This report covers 18 phosphorus-doped crystals. For each of them I calculated the change in volume per atom and density of states near the Fermi level with r2SCAN+D3(BJ) in the unnamed code, and the table gives the values.

| crystal | crystal structure | defect | change in volume (%) | DOS within 0.4 eV of the Fermi level (states/eV per atom) |
|---|---|---|---|---|
| Sc2C | CdI2 type | P-doped, cell of 27 atoms | 2.985 | 0.75 |
| HfTa2C3 | I4/mmm | P-doped, cell of 30 atoms | 2.931 | 0.29 |
| ThB2C | R-3m | P-doped, cell of 24 atoms | 2.672 | 0.31 |
| TiTaMo2S8 | Pmm2 | P-doped, cell of 48 atoms | 0.819 | 0.38 |
| TiS | WC type | P-doped, cell of 54 atoms | 0.184 | 0.32 |
| TaW2MoS8 | Pmm2 | P-doped, cell of 24 atoms | 0.083 | 0.23 |
| Ta2WMoS8 | Cm | P-doped, cell of 24 atoms | 0.012 | 0.41 |
| TiMo3Te2Se6 | Imm2 | P-doped, cell of 24 atoms | -0.137 | 0.45 |
| ZrMo3Te8 | Pm | P-doped, cell of 24 atoms | -0.235 | 0.50 |
| Hf2TiTaSe8 | C2/m | P-doped, cell of 36 atoms | -0.237 | 0.32 |
| Si4GeC3 | P-43m | P-doped, cell of 64 atoms | -0.269 | 0.05 |
| NbMoS4 | Cm | P-doped, cell of 36 atoms | -0.330 | 0.49 |
| Nb2WMoS8 | Pmm2 | P-doped, cell of 24 atoms | -0.357 | 0.44 |
| Pt5Te2Se8 | P-3m1 | P-doped, cell of 45 atoms | -0.361 | 0.26 |
| NbWSe2S2 | P3m1 | P-doped, cell of 24 atoms | -0.551 | 0.36 |
| Bi3Se4 | R-3m | P-doped, cell of 28 atoms | -1.127 | 0.32 |
| W3MoTe4S4 | Pm | P-doped, cell of 24 atoms | -1.448 | 0.23 |
| TiNbSe | P4/nmm | P-doped, cell of 24 atoms | -1.513 | 0.61 |

I see no clear relation between density of states near the Fermi level and change in volume per atom in this table. Among these results, P-doped Si4GeC3 has the lowest density of states near the Fermi level (0.05 states/eV per atom) and P-doped Sc2C the highest density of states near the Fermi level (0.75 states/eV per atom).